**Computed Young's modulus and transverse speed of sound of crystals that contain arsenic**

For 11 crystals that contain arsenic, the Young's modulus and transverse speed of sound given here were obtained from calculations with PET-OMAD-S, performed in UPET 0.3.1.

| crystal | structure | Young's modulus (GPa) | transverse speed of sound (km/s) |
|---|---|---|---|
| Y2VAsO8 | I-4m2 | 141.31 | 3.431 |
| Al2AsP | P4/mmm | 93.51 | 2.998 |
| Al3In3AsP5 | Cm | 87.18 | 2.935 |
| Al4Ga2Sb3As3 | Cm | 78.54 | 2.624 |
| GaInAsP | Pmm2 | 82.47 | 2.528 |
| Ga3In3Sb2AsP3 | Cm | 72.85 | 2.338 |
| GaInAs2 | P3m1 | 75.39 | 2.321 |
| AlIn3As4 | P3m1 | 67.81 | 2.245 |
| In3As2P | P3m1 | 69.23 | 2.241 |
| Al4In4Sb7As | Fmm2 | 60.37 | 2.159 |
| MgGeSbAs | I2_12_12_1 | 50.18 | 2.078 |

The Young's modulus ranges from 50.18 GPa for MgGeSbAs to 141.31 GPa for Y2VAsO8. In general, the Young's modulus tends to be higher where the transverse speed of sound is higher. One deviation concerns Al4Ga2Sb3As3 and GaInAsP. The transverse speed of sound is higher for Al4Ga2Sb3As3, at 2.624 km/s against 2.528 km/s, but the Young's modulus of Al4Ga2Sb3As3, 78.54 GPa, is lower than that of GaInAsP, 82.47 GPa. A comparison of averages gives a mean Young's modulus of 65.48 GPa for the 4 crystals that contain antimony, against 88.13 GPa for all other entries.